Crystals of two elements: densities of states near the Fermi level

The densities of states near the Fermi level shown here were calculated for 6 crystals of two elements with the unnamed code at the PBEsol level. The mean atomic mass needs no calculation, since it follows from each formula.

| crystal | structure | DOS within 0.2 eV of the Fermi level (states/eV per atom) | mean atomic mass (u) |
|---|---|---|---|
| TiSi | NiAs type | 0.577 | 37.98 |
| Al4Ag | I4/mmm | 0.331 | 43.16 |
| Al3Ru2 | P-3m1 | 0.374 | 56.62 |
| Zr2C | CdI2 type | 0.693 | 64.82 |
| Ru9Mo | P-6m2 | 0.842 | 100.56 |
| MgTa3 | Pm-3n | 1.325 | 141.79 |

MgTa3 and Al4Ag mark the two ends of the range in density of states near the Fermi level, with 1.325 states/eV per atom and 0.331 states/eV per atom. In general, the density of states near the Fermi level increases with the mean atomic mass, though not in every case. Al4Ag and TiSi go against this. Al4Ag has the higher mean atomic mass (43.16 u against 37.98 u), yet its density of states near the Fermi level, 0.331 states/eV per atom, is lower than that of TiSi, 0.577 states/eV per atom.